Calculated mean nearest-neighbour distance and density of crystals that contain zirconium

Using CP2K with PBEsol, we calculated the mean nearest-neighbour distance and density of 6 crystals that contain zirconium. The results are tabulated here. The formula alone determines the mean atomic mass listed in the table.

| crystal | structure | mean nearest-neighbour distance (Å) | density (g/cm³) | mean atomic mass (u) |
|---|---|---|---|---|
| ZrTaC2 | R-3m | 2.249 | 10.5 | 74.05 |
| ZrHfC2 | R-3m | 2.308 | 9.8 | 73.43 |
| Zr6C5 | C2/m | 2.258 | 6.6 | 55.22 |
| ZrHf2GeO8 | Pmm2 | 2.004 | 8.4 | 54.07 |
| Ba2ZrTiO6 | P4mm | 2.148 | 6.1 | 50.97 |
| BaSrZr2O6 | I-42m | 2.226 | 5.8 | 50.34 |

In general, mean atomic mass and density rise together in this set. For Zr6C5 and ZrHf2GeO8, the trend is reversed: 55.22 u against 54.07 u in mean atomic mass, but 6.6 g/cm³ against 8.4 g/cm³ in density, so the density of Zr6C5 is lower. Zr6C5 is less dense than ZrHf2GeO8 despite its heavier atoms because each atom takes up more room, 13.9 Å³ against 10.7 Å³. Density is mean atomic mass divided by volume per atom, so the larger volume accounts for the difference. We find the lowest density for BaSrZr2O6, 5.8 g/cm³, and the highest for ZrTaC2, 10.5 g/cm³.